Crystals of space group P4/mmm: calculated basal-plane product of resistivity and mean free path, density of states near the Fermi level and elastic constant C11

For 6 crystals of space group P4/mmm, we calculated the basal-plane product of resistivity and mean free path, density of states near the Fermi level and elastic constant C11 with PBEsol, using VASP. The results are collected in the table below.

```
crystal,basal-plane product of resistivity and mean free path (×10⁻¹⁶ Ω m²),DOS within 0.2 eV of the Fermi level (states/eV per atom),C11 (GPa)
InCuPt2,18.444,0.3,265.49
TiTa3Ru2,12.241,0.7,284.66
NiCu,5.888,1.0,319.40
NiPt2Os,4.861,1.3,432.59
ZrTiC2,27.523,0.2,465.89
NbIr,5.580,0.8,476.85
```

The values of the density of states near the Fermi level span a range between ZrTiC2, at 0.2 states/eV per atom, and NiPt2Os, at 1.3 states/eV per atom. A higher density of states near the Fermi level is mostly accompanied by a smaller basal-plane product of resistivity and mean free path in this set, though not in every case. NiCu runs against this trend. Its density of states near the Fermi level is higher than that of NbIr (1.0 states/eV per atom against 0.8 states/eV per atom), yet its basal-plane product of resistivity and mean free path is larger (5.888 ×10⁻¹⁶ Ω m² against 5.580 ×10⁻¹⁶ Ω m²).